Calculated maximum zone-centre phonon frequency without LO shift, density and formation energy for crystals that contain palladium

Calculations with SevenNet-0 in SevenNet 0.13.0 were carried out for 15 crystals that contain palladium, and the resulting maximum zone-centre phonon frequency without LO shift, density and formation energy are tabulated below. The mean atomic mass is not a calculated result but follows from the formula.

| crystal | structure | max. phonon at Γ, no LO shift (cm⁻¹) | density (g/cm³) | mean atomic mass (u) | formation energy (eV/atom) |
|---|---|---|---|---|---|
| InCuAuPd | P3m1 | 187.39 | 10.22 | 120.44 | −0.09 |
| Co3Pd | Imm2 | 257.01 | 9.62 | 70.80 | 0.07 |
| Pd4Si3Ge | R3 | 322.06 | 8.08 | 72.82 | −0.48 |
| PdPtSi | half-Heusler | 289.60 | 11.58 | 109.86 | −0.72 |
| PdRuGe | P4/nmm | 255.01 | 10.16 | 93.37 | −0.32 |
| AgAuPd2Sn2 | P-3m1 | 127.35 | 11.17 | 125.85 | −0.32 |
| PdPtSe2 | P-3m1 | 138.04 | 9.97 | 114.86 | −0.24 |
| Sr2HgPdO4 | P4/mmm | 645.48 | 6.01 | 68.28 | −1.52 |
| Fe5Co2Pd2Pt | Amm2 | 302.69 | 10.19 | 80.50 | −0.04 |
| CuAgPdSn | Pm | 172.18 | 9.83 | 99.14 | −0.19 |
| Co2PdSi6 | I4/mmm | 381.63 | 5.19 | 43.64 | −0.42 |
| Co10NiPd5 | Pm | 246.21 | 9.83 | 73.76 | 0.08 |
| Ni3Pd2Pt3 | P4mm | 225.21 | 14.53 | 121.77 | 0.05 |
| AuPdSn8 | C222 | 125.19 | 8.12 | 125.31 | −0.18 |
| Mn2FePd9 | P4/mmm | 168.64 | 10.30 | 93.63 | −0.16 |

Among the crystals listed, the maximum zone-centre phonon frequency without LO shift is highest for Sr2HgPdO4 at 645.48 cm⁻¹ and lowest for AuPdSn8 at 125.19 cm⁻¹. A tendency is seen for the maximum zone-centre phonon frequency without LO shift to be lower in crystals whose mean atomic mass is higher. This does not hold for PdPtSi and Co10NiPd5. The mean atomic mass of PdPtSi is higher, 109.86 u against 73.76 u, while its maximum zone-centre phonon frequency without LO shift is higher, 289.60 cm⁻¹ against 246.21 cm⁻¹. Ni3Pd2Pt3 is also an exception. Although a higher mean atomic mass is recorded for Ni3Pd2Pt3 than for Mn2FePd9 (121.77 u vs. 93.63 u), a higher maximum zone-centre phonon frequency without LO shift is obtained for it (225.21 cm⁻¹ vs. 168.64 cm⁻¹). Crystals that contain tin, 3 in number, have a mean maximum zone-centre phonon frequency without LO shift of 141.57 cm⁻¹. For the others the mean is 284.91 cm⁻¹.